The densities of states near the Fermi level of the 7 crystals of four elements in the following table are calculated values, obtained with LAK as implemented in VASP. The crystal structures used here had been relaxed beforehand with PBEsol. The mean atomic mass listed in the table is not a result of the calculations but follows directly from the chemical formula.

| crystal | mean atomic mass (u) | DOS within 0.2 eV of the Fermi level (states/eV per atom) |
|---|---|---|
| Ti2Nb2VN5 (I4mm) | 40 | 0.484 |
| ZrHfCr2W2 (Imm2) | 124 | 0.457 |
| HfCoNi2Si4 (Pm) | 58 | 0.423 |
| Nb3AlC2N2 (Cm) | 45 | 0.334 |
| Ba2ZrTiSe6 (P-3m1) | 89 | 0.166 |
| Ba2TiRuO6 (P4/mmm) | 52 | 0.131 |
| GaBSbN (P3m1) | 54 | 0.094 |

Of all the crystals in the table, Ti2Nb2VN5 shows the highest density of states near the Fermi level (0.484 states/eV per atom) and GaBSbN the lowest (0.094 states/eV per atom). No evident connection between the mean atomic mass and the density of states near the Fermi level emerges from these data.